Elastic constant C13, volume per atom and density of crystals of three elements

For 16 crystals of three elements, the elastic constant C13, volume per atom and density were calculated with PBE+D3(BJ) in Quantum ESPRESSO. The results are listed in the table below.

| crystal | structure | C13 (GPa) | volume per atom (Å³) | density (g/cm³) |
|---|---|---|---|---|
| GaInSe2 | R3m | 11.7 | 26.58 | 5.3 |
| SnSeS | P3m1 | 16.1 | 24.03 | 5.3 |
| SnPbBr6 | R3 | 6.1 | 34.06 | 4.9 |
| Sn2I3Br | P3m1 | 9.3 | 38.52 | 5.0 |
| CdSnBr6 | R3 | 4.6 | 31.21 | 4.7 |
| Sn3Se4S2 | R3 | 17.5 | 24.49 | 5.5 |
| GaBP2 | R3m | 47.5 | 15.62 | 3.8 |
| Ga2AsP | P-4m2 | 54.5 | 21.46 | 4.7 |
| SnPbCl6 | R3 | 6.1 | 29.40 | 3.8 |
| LiInO2 | P4/nmm | 83.1 | 11.48 | 5.6 |
| Mg2IBr3 | P3m1 | 6.7 | 28.19 | 4.1 |
| SnPbI6 | R3 | 8.1 | 40.76 | 5.5 |
| GaInS2 | P-6m2 | 12.3 | 23.76 | 4.3 |
| Na2MgF4 | I4/mmm | 32.4 | 12.74 | 2.7 |
| In2SbI | P6_3mc | 8.3 | 40.11 | 5.0 |
| In2AsP | P-4m2 | 47.3 | 26.98 | 5.2 |

Crystals with a larger volume per atom tend to have a lower elastic constant C13. SnPbI6 and CdSnBr6 run against this tendency. Although the volume per atom of SnPbI6 is larger, 40.76 Å³ as against 31.21 Å³, its elastic constant C13 (8.1 GPa) is higher than that of CdSnBr6 (4.6 GPa). Although the volume per atom of GaInSe2 (26.58 Å³) is close to that of In2AsP (26.98 Å³), the elastic constant C13 of GaInSe2 is 11.7 GPa, clearly different from the 47.3 GPa of In2AsP.